**Crystals that contain osmium and their calculated formation energy, density and mean nearest-neighbour distance**

This table gives the formation energy, density and mean nearest-neighbour distance of 15 crystals that contain osmium as calculated with PBEsol in the unnamed code.

```
crystal     structure  formation energy (eV/atom)  density (g/cm³)  mean nearest-neighbour distance (Å)
Sr3ZrOsO7        I4mm                     -2.6003            6.579                                2.141
Ca3ZrOsO7        I4mm                     -2.5244            5.448                                2.089
BaSrOsO4         I4mm                     -2.1140            8.022                                2.150
Sr2GaOsO6       Fm-3m                     -2.1000            7.418                                2.111
Ba2InOsO6       Fm-3m                     -2.0220            8.152                                2.166
SrCdOsO4         I4mm                     -1.4607            8.190                                2.066
SrMnOsO4         I4mm                     -1.4170            7.463                                1.979
Al2RhOs       Heusler                     -0.7394           10.876                                2.582
Al8FeRuOs2         Pm                     -0.4322            7.647                                2.542
Al2Os            Pnma                     -0.4167            9.709                                2.580
OsSi            P2_13                     -0.4082           13.591                                2.376
MnCoOsSi        F-43m                     -0.2937           11.581                                2.492
RuOsB4           Pmm2                     -0.2845           10.351                                1.932
OsB2         P6_3/mmc                     -0.2323           13.110                                1.971
OsMo3           Pm-3n                      0.0066           13.155                                2.544
```

The density spans from 5.448 g/cm³ for Ca3ZrOsO7 to 13.591 g/cm³ for OsSi. In most pairs of crystals, the one with the higher formation energy also has the higher density.

The tendency does not hold for Al8FeRuOs2 compared with SrCdOsO4. With -0.4322 eV/atom its formation energy is higher than the -1.4607 eV/atom of SrCdOsO4, while its density of 7.647 g/cm³ is lower than 8.190 g/cm³. The 7 crystals that contain oxygen have a mean density of 7.325 g/cm³, the others one of 11.252 g/cm³.